## Table of computed density and mean nearest-neighbour distance for crystals that contain aluminium

The table lists the density and mean nearest-neighbour distance of 14 crystals that contain aluminium. We calculate all values with PET-OMAD-S in UPET.

```
crystal	structure	density (g/cm³)	mean nearest-neighbour distance (Å)
AlPb	R-3m	7.91	3.21
La2Al3In	Pmm2	5.41	2.87
AlGaInSb3	Cm	5.21	2.69
Ta2AlGe	Immm	11.67	2.67
TiAl4Cu	P4/nmm	3.42	2.57
AlIn3As3P	P3m1	4.98	2.54
AlIn3As2P2	Pm	4.78	2.49
ZnAl4CdSe8	C2	4.46	2.42
Al2Ga2As3N	Pm	4.64	2.20
Al4P3N	Amm2	2.55	2.14
Al5InAs3N3	P3m1	4.38	2.10
ScAl2N3	P3m1	3.34	1.92
Al2Ga2SnO8	C2/m	5.11	1.87
Al3B3PN5	Amm2	2.76	1.62
```

The density and the mean nearest-neighbour distance follow a common trend: where the density is higher, the mean nearest-neighbour distance is usually larger too. The trend does not hold for Al2Ga2SnO8 and TiAl4Cu. Although the density of Al2Ga2SnO8 is higher (5.11 g/cm³ against 3.42 g/cm³), its mean nearest-neighbour distance is smaller (1.87 Å against 2.57 Å). Although the density of AlGaInSb3 (5.21 g/cm³) is close to that of Al2Ga2SnO8 (5.11 g/cm³), their mean nearest-neighbour distance differs clearly, at 2.69 Å and 1.87 Å. AlPb has the largest mean nearest-neighbour distance in the table (3.21 Å), and Al3B3PN5 has the smallest mean nearest-neighbour distance (1.62 Å).